Calculated values (PBEsol, Quantum ESPRESSO) of the maximum shift of a host atom, outward shift of the neighbours and defect formation energy for 9 point defects in crystals that contain nitrogen follow.

\begin{tabular}{lrrrrr}
\hline
crystal & crystal structure & defect & max. shift of a host atom (Å) & mean outward shift of neighbours (Å) & defect formation energy (eV) \\
\hline
Hf2TiN3 & P-3m1 & Hf-on-Ti antisite, cell of 24 atoms & 0.032 & 0.030 & 0.0 \\
VMo3N4 & P-3m1 & N vacancy (next to 3 Mo and 3 V), cell of 31 atoms & 0.073 & 0.036 & 2.5 \\
TiMo7N8 & P3m1 & N vacancy (site 2 of 4), cell of 31 atoms & 0.072 & 0.041 & 2.2 \\
GaAlN2 & P-4m2 & Ga-on-Al antisite, cell of 32 atoms & 0.048 & 0.048 & 1.8 \\
YSc2N3 & P-3m1 & Y-on-Sc antisite, cell of 24 atoms & 0.061 & 0.057 & 0.7 \\
TaWN2 & Pmm2 & W vacancy, cell of 31 atoms & 0.076 & 0.060 & -1.8 \\
ZrTiN2 & R-3m & N vacancy, cell of 27 atoms & 0.121 & 0.086 & 3.1 \\
Si5GeN8 & I-4 & Ge-on-Si antisite (site 2 of 2), cell of 28 atoms & 0.090 & 0.089 & 2.3 \\
Sc3InN4 & P4/mmm & Sc vacancy (site 2 of 2), cell of 31 atoms & 0.151 & 0.132 & 9.6 \\
\hline
\end{tabular}

Defect formation energy ranges from -1.8 eV for the W vacancy in TaWN2 to 9.6 eV for the Sc vacancy in Sc3InN4. Defect formation energy and maximum shift of a host atom tend to rise together in this table. The Ga-on-Al antisite in GaAlN2 and the W vacancy in TaWN2 do not fit. The defect formation energy is higher for the Ga-on-Al antisite in GaAlN2 (1.8 eV against -1.8 eV), while the maximum shift of a host atom of the Ga-on-Al antisite in GaAlN2 is smaller (0.048 Å against 0.076 Å). All defects here are neutral. Energies are given for atom exchange with the pure elements.